## Results for aluminium vacancies: defect formation energy, maximum shift of a host atom and outward shift of the neighbours

What follows is a table of 15 aluminium vacancies together with their defect formation energy, maximum shift of a host atom and outward shift of the neighbours, each value calculated with PBE in VASP.

| crystal | crystal structure | defect | defect formation energy (eV) | max. shift of a host atom (Å) | mean outward shift of neighbours (Å) |
|---|---|---|---|---|---|
| AlP | zinc blende | Al vacancy, cell of 31 atoms | 3.890 | 0.0 | 0.0 |
| Al4GaP5 | I-4 | Al vacancy, cell of 29 atoms | 5.071 | 0.0 | 0.0 |
| AlF3 | R-3c | Al vacancy, cell of 31 atoms | 17.662 | 0.2 | 0.0 |
| Al2O3 | C2/m | Al vacancy (6-fold site), cell of 29 atoms | 12.168 | 0.4 | 0.2 |
| Al | fcc | Al vacancy, cell of 26 atoms | 0.609 | 0.0 | 0.0 |
| AlGaIn2N4 | P3m1 | Al vacancy, cell of 31 atoms | 7.912 | 0.3 | 0.3 |
| Al2CdTe4 | I-4 | Al vacancy (site 2 of 2), cell of 34 atoms | 3.337 | 0.8 | -0.3 |
| Al3In2SbAs4 | Cm | Al vacancy (site 1 of 3), cell of 29 atoms | 1.933 | 2.2 | -0.5 |
| Al3Cu | P4/mmm | Al vacancy (next to 8 Al and 4 Cu), cell of 31 atoms | 0.911 | 0.1 | 0.0 |
| Al6P5N | P31m | Al vacancy (site 1 of 3), cell of 35 atoms | 4.543 | 1.6 | 0.1 |
| Al4GaAsP4 | Cm | Al vacancy (site 1 of 4), cell of 29 atoms | 4.957 | 0.1 | 0.0 |
| Al2GaP3 | Cm | Al vacancy (site 4 of 4), cell of 23 atoms | 3.853 | 0.9 | 0.3 |
| Al4SbAsP2 | P-42m | Al vacancy, cell of 31 atoms | 3.361 | 0.7 | -0.2 |
| AlSb | Cmc2_1 | Al vacancy, −1% biaxial strain in the (10-10) plane, cell of 31 atoms | 2.162 | 0.3 | -0.3 |
| TaAl3 | I4/mmm | Al vacancy (site 1 of 2), cell of 35 atoms | 1.467 | 0.1 | 0.0 |

For the 3 entries that contain antimony, the maximum shift of a host atom averages 1.1 Å, compared with 0.4 Å for all other entries. The values for outward shift of the neighbours and maximum shift of a host atom appear unrelated in this table. The defect energies are for neutral defects, where atoms are exchanged with the pure elements.